The table lists the volume per atom and density of 8 crystals of space group P4/mmm that contain antimony, calculated with WC in GPAW 26.7.0. The column for mean atomic mass follows directly from each formula and involves no calculation of the crystal.

```
crystal   volume per atom (Å³)  mean atomic mass (u)  density (g/cm³)
Sb                      28.691                   122             7.05
In2SbP                  24.114                    96             6.58
Ga2SbP                  20.210                    73             6.00
LiSb                    21.205                    64             5.04
SrCa2SbN                23.995                    61             4.20
Al2SbP                  19.802                    52             4.33
LiSbS2                  19.512                    48             4.10
Ca2MgSbN                20.324                    48             3.93
```

Most crystals with a higher mean atomic mass also show a larger volume per atom. One exception is Ga2SbP against SrCa2SbN: Ga2SbP has the higher mean atomic mass (73 u against 61 u), yet its volume per atom is smaller (20.210 Å³ against 23.995 Å³). The volume per atom ranges from 19.512 Å³ for LiSbS2 to 28.691 Å³ for Sb.